The density and volume per atom shown here for 8 crystals of space group P6mm were obtained by calculation, with PBE as the method and VASP 6.6.1 as the program. The mean atomic mass comes straight from the formula and is not an outcome of the calculations.

```
crystal   density (g/cm³)  mean atomic mass (u)  volume per atom (Å³)
Ti2PtTe2             7.58                 109.2                 23.91
Mo3Si                6.29                  79.0                 20.85
TiSn2Te4             6.32                 113.7                 29.88
Sr2AlO               3.53                  54.6                 25.68
BiTe                 8.60                 168.3                 32.48
RbP2O5               3.23                  28.4                 14.60
MgSi3N2              2.27                  22.8                 16.63
SbSe2                5.98                  93.2                 25.88
```

The density and the mean atomic mass tend to move together. A higher density usually comes with a higher mean atomic mass, but not in every case. The tendency does not always hold. For Ti2PtTe2 the density is 7.58 g/cm³, for TiSn2Te4 it is 6.32 g/cm³. The mean atomic mass of Ti2PtTe2 is 109.2 u, which is lower than the 113.7 u of TiSn2Te4. In TiSn2Te4 the atoms are heavier than in Ti2PtTe2, yet TiSn2Te4 is the less dense of the two. The larger volume per atom, 29.88 Å³ against 23.91 Å³, explains this fully, because density is the mean atomic mass over the volume per atom. No crystal in the table exceeds BiTe in density, which reaches 8.60 g/cm³ there, and none falls below MgSi3N2, at 2.27 g/cm³.